This table collects 10 crystals of space group P6/mmm that contain bismuth. Their volume per atom, lattice parameter c and density were calculated with Quantum ESPRESSO at the PBE level. The mean atomic mass column needs no calculation of its own, since the formula fixes it.

| crystal | volume per atom (Å³) | mean atomic mass (u) | c (Å) | density (g/cm³) |
|---|---|---|---|---|
| BaBi2 | 39.94 | 185.10 | 4.6981 | 7.696 |
| Cd2Bi | 26.74 | 144.60 | 3.6476 | 8.980 |
| Mg2Bi | 26.23 | 85.86 | 3.4599 | 5.436 |
| Pb2Bi | 31.92 | 207.79 | 3.4471 | 10.809 |
| TlBi2 | 32.69 | 207.45 | 3.4373 | 10.536 |
| HgBi2 | 30.73 | 206.18 | 3.3173 | 11.143 |
| MgBi2 | 30.53 | 147.42 | 3.3110 | 8.018 |
| In2Bi | 29.72 | 146.21 | 3.2785 | 8.169 |
| AgBi2 | 28.82 | 175.28 | 3.2288 | 10.100 |
| AuBi2 | 27.90 | 204.98 | 3.1610 | 12.199 |

- The highest density in this set belongs to AuBi2 (12.199 g/cm³). The lowest belongs to Mg2Bi (5.436 g/cm³).
- Crystals with a higher mean atomic mass tend to have a higher density as well, though not in every case.
- An example that goes the other way: the mean atomic mass of BaBi2 (185.10 u) is higher than that of Cd2Bi (144.60 u), and still BaBi2 has a lower density, 7.696 g/cm³ compared with 8.980 g/cm³.
- Although its atoms are heavier, BaBi2 is the less dense of the two because they take up more room, 39.94 Å³ per atom against 26.74 Å³ for Cd2Bi.